# Band gaps for a set of crystals of space group Cm

Here we collect calculated band gaps for 14 crystals of space group Cm. The calculations used r2SCAN+D3(BJ) and were run in the unnamed plane-wave code. All structures used here were first relaxed with PBE. The mean atomic mass is included for reference. It is fixed by the formula, not computed.

| crystal | band gap (eV) | mean atomic mass (u) |
|---|---|---|
| Nb2V2CN3 | 0.00 | 42.72 |
| GaIn2Sb3 | 0.00 | 110.77 |
| Ga3InBi4 | 0.00 | 144.99 |
| Ga3InSb4 | 0.00 | 101.38 |
| Ga4SbAs2P | 0.15 | 72.68 |
| Ga3InAs4 | 0.19 | 77.96 |
| AlIn5N6 | 0.33 | 57.09 |
| GaIn2N3 | 0.38 | 56.90 |
| ZnCd2HgSe4 | 0.51 | 100.83 |
| Sn4Se5S3 | 0.67 | 80.49 |
| Ga3InN4 | 1.21 | 47.50 |
| Ga3InP4 | 1.32 | 55.99 |
| Sc2AlGaInN5 | 2.17 | 37.15 |
| Na4SiGeO6 | 3.81 | 24.06 |

- Take the series Ga3InN4 1.21 eV, Ga3InP4 1.32 eV, Ga3InAs4 0.19 eV, Ga3InSb4 0.00 eV, Ga3InBi4 0.00 eV. Only one element is exchanged, going down its group, yet the band gap goes up at some steps and down at others.
- The mean atomic mass and the band gap tend to move in opposite directions here: a higher mean atomic mass usually comes with a smaller band gap.
- Sn4Se5S3 and Nb2V2CN3 go against this trend. Sn4Se5S3 has the higher mean atomic mass of the two (80.49 u against 42.72 u), yet its band gap (0.67 eV) is larger than that of Nb2V2CN3 (0.00 eV).